## Calculated volume per atom, formation energy and density for crystals of space group P-4m2

Below are volume per atom, formation energy and density of 13 crystals of space group P-4m2. They come from MACE-MPA-0 calculations run in MACE.

| crystal | volume per atom (Å³) | formation energy (eV/atom) | density (g/cm³) |
|---|---|---|---|
| ScNbO4 | 10.882 | −3.0423 | 5.134 |
| Zr2HfVS8 | 19.740 | −1.0886 | 4.685 |
| Sc2Ni3Ru3C2 | 12.613 | −0.2959 | 7.810 |
| Hf2TiNbO8 | 10.940 | −3.2228 | 7.915 |
| Fe2CuAuAs2 | 15.067 | 0.1885 | 9.589 |
| SiGe3O8 | 20.232 | −2.0030 | 2.558 |
| Cs2Sn2Br3Cl3 | 38.167 | −1.4761 | 3.695 |
| Zr2HfGeS8 | 20.608 | −0.9804 | 4.634 |
| Mn2FeNi4Pd | 12.281 | −0.0527 | 8.568 |
| Zn2TeSe | 26.748 | −0.5849 | 5.235 |
| ZrTa2SiO8 | 10.710 | −2.6690 | 7.871 |
| Zn2NCl | 17.954 | −0.2147 | 4.167 |
| Al2Co2CuPt | 15.708 | 0.0038 | 7.584 |

The volume per atom and the density tend to move in opposite directions. Fe2CuAuAs2 and ScNbO4 go against the tendency. The volume per atom is larger for Fe2CuAuAs2, at 15.067 Å³ against 10.882 Å³. Its density is still higher, at 9.589 g/cm³ against 5.134 g/cm³.

Fe2CuAuAs2 is denser than ScNbO4, although its volume per atom is larger. Its atoms are heavier on average, at 87.01 u against 33.64 u. Density is mean atomic mass over volume per atom, so the heavier atoms account for the difference. A further exception is Zn2TeSe compared with Zn2NCl. The volume per atom of Zn2TeSe is larger: 26.748 Å³ versus 17.954 Å³. Its density is still higher: 5.235 g/cm³ versus 4.167 g/cm³. Zn2TeSe takes up more room per atom than Zn2NCl. It is still denser. Its atoms weigh 84.33 u on average, compared with 45.05 u for Zn2NCl, and that explains the higher density. Fe2CuAuAs2 has the highest density in the table, at 9.589 g/cm³. SiGe3O8 has the lowest, at 2.558 g/cm³.

Calculations of this kind do not show whether all of these crystals can be made. Some exist only on paper.